For 9 point defects in crystals that contain zinc I calculated distance to the site's neighbours, maximum gap near the Fermi level and change in volume per atom with PBEsol. The runs were done in VASP 6.6.1, and the results are in the table.

```
crystal,crystal structure,defect,mean distance to neighbours (Å),max. gap near the Fermi level (eV),change in volume (%)
ZnAl2O4,spinel,25% Ga,1.970,3.388,1.65
MgZn2HgS4,P3m1,25% N,2.142,0.927,-11.87
Cs3ZnBr5,I4/mcm,"Cu-doped, cell of 36 atoms",2.372,3.422,-0.30
Zn4SeS3,P3m1,8.33% As,2.379,1.339,0.75
Cu2ZnSnSe4,I-42m,"Al-doped, cell of 32 atoms",2.433,0.269,2.42
MgZn3S4,Pm,"As-doped, cell of 32 atoms",2.470,1.772,1.21
Mg6ZnCdO8,P4/mmm,"P-doped, cell of 32 atoms",2.560,1.080,10.10
LiZnSb,P6_3mc,"Cu-doped, cell of 24 atoms",2.623,0.396,-1.69
MgZnCd2Te4,I-4,25% Bi,2.805,0.516,1.32
```

The change in volume per atom of P-doped Mg6ZnCdO8 is the largest in the set (10.10 %), and that of MgZn2HgS4 with 25% N is the smallest (-11.87 %). Sorted by change in volume per atom, the distance to the site's neighbours values are scattered without a clear pattern. 3 of the crystals contain sulfur. Their mean change in volume per atom is -3.30 %, compared with 2.25 % for the rest.